### Distance to the site's neighbours and change in volume per atom of point defects in crystals that contain gallium: calculated values

For 9 point defects in crystals that contain gallium I computed the distance to the site's neighbours and change in volume per atom with GFN1-xTB in tblite 0.8.0. The table gives the results.

```
crystal      crystal structure                      defect  mean distance to neighbours (Å)  change in volume (%)
Ga5As2P3                   R3m  Pb-doped, cell of 30 atoms                           2.7726                  2.54
Ga4As3P                   Amm2  Se-doped, cell of 32 atoms                           2.5867                  2.26
Ga3AlAs4                  Amm2                    16.7% Ge                           2.5728                  1.32
GaAlAs2                   P3m1  Sn-doped, cell of 36 atoms                           2.5538                  1.09
Al2GaAsP2                 P3m1  Zn-doped, cell of 24 atoms                           2.5312                  1.06
Al2GaAs3                  Imm2  In-doped, cell of 30 atoms                           2.6690                  0.86
Al2Ga2SbAs3                 C2   P-doped, cell of 32 atoms                           2.3985                 -0.49
Al2Ga2InAs5                R3m                      25% Si                           2.3709                 -0.75
AlGaAsP                   Fmm2                      25% Ni                           2.2827                 -2.92
```

Pb-doped Ga5As2P3 has the largest distance to the site's neighbours in the table (2.7726 Å), and AlGaAsP with 25% Ni has the smallest distance to the site's neighbours (2.2827 Å). Most crystals with a larger change in volume per atom also have a larger distance to the site's neighbours. An exception to this tendency: Ga3AlAs4 with 16.7% Ge has a change in volume per atom of 1.32 %, above the 0.86 % of In-doped Al2GaAs3, but its distance to the site's neighbours (2.5728 Å) is smaller than that of In-doped Al2GaAs3 (2.6690 Å).